Consider the following 9 crystals that contain barium. Their formation energy, volume per atom and density were calculated using GPAW at the PBE level, and the results are given in the table. The mean atomic mass column is obtained from the formula alone, not from the computed results.

```
crystal               formation energy (eV/atom)  volume per atom (Å³)  mean atomic mass (u)  density (g/cm³)
BaTiO3 (Amm2)                              -3.07                  13.5                 46.64             5.75
BaSr2HfTi2O9 (P-3m1)                       -3.16                  13.2                 48.72             6.14
BaSrF4 (P4/mmm)                            -3.87                  18.6                 50.16             4.47
Ba2ScNbO6 (Pmm2)                           -3.07                  14.5                 50.85             5.84
BaZr2TiPb2O9 (P3m1)                        -2.67                  14.2                 61.74             7.24
BaSi2 (R-3m)                               -0.23                  27.7                 64.50             3.86
BaSrGa8 (C2/m)                             -0.42                  22.7                 78.27             5.72
BaZrIr6Si4 (P6/mmm)                        -0.60                  16.8                124.52            12.30
BaSb2 (P2_1/m)                             -0.73                  36.1                126.95             5.84
```

At one end of the range of volumes per atom stands BaSb2, with 36.1 Å³. At the other end is BaSr2HfTi2O9, with 13.2 Å³. Crystals with a higher mean atomic mass tend, on the whole, to have a larger volume per atom as well. Compare BaZr2TiPb2O9 with BaSrF4: BaZr2TiPb2O9 has the higher mean atomic mass, 61.74 u as against 50.16 u, and yet its volume per atom (14.2 Å³) is smaller than that of BaSrF4 (18.6 Å³). Comparing BaZrIr6Si4 with BaSi2 gives another exception. Although BaZrIr6Si4 has the higher mean atomic mass, at 124.52 u against 64.50 u, its volume per atom of 16.8 Å³ is smaller than the 27.7 Å³ found for BaSi2.

It should be borne in mind that such calculations cannot tell us whether every one of these crystals can be made. Some exist only on paper.